Crystals of three elements: minimum direct gaps

Calculations with SCAN0 in VASP supply the minimum direct gaps of 6 crystals of three elements, which the following table sets side by side. Before these calculations, r2SCAN+rVV10 relaxes the crystal structures. Unlike the other columns, the mean atomic mass needs no calculation beyond the formula itself.

| crystal | minimum direct gap (eV) | mean atomic mass (u) |
|---|---|---|
| B3AsN2 (R32) | 3.41 | 22.6 |
| In2Ge2O5 (P-3m1) | 2.02 | 50.5 |
| NiPtO4 (P-3m1) | 2.53 | 53.0 |
| B3SbN2 (R32) | 2.55 | 30.4 |
| Lu2Ge2O5 (P-3m1) | 2.38 | 63.9 |
| B3PN2 (R32) | 4.04 | 15.2 |

The minimum direct gap ranges from 2.02 eV for In2Ge2O5 up to 4.04 eV for B3PN2. Sort the crystals by mean atomic mass, and their minimum direct gaps mostly run the other way.

Compare NiPtO4 with In2Ge2O5. The mean atomic mass is higher for NiPtO4, 53.0 u against 50.5 u, and still the minimum direct gap of NiPtO4 is larger: 2.53 eV against 2.02 eV. Split the table in two: 3 crystals contain boron and average a minimum direct gap of 3.33 eV, and the remaining ones average 2.31 eV.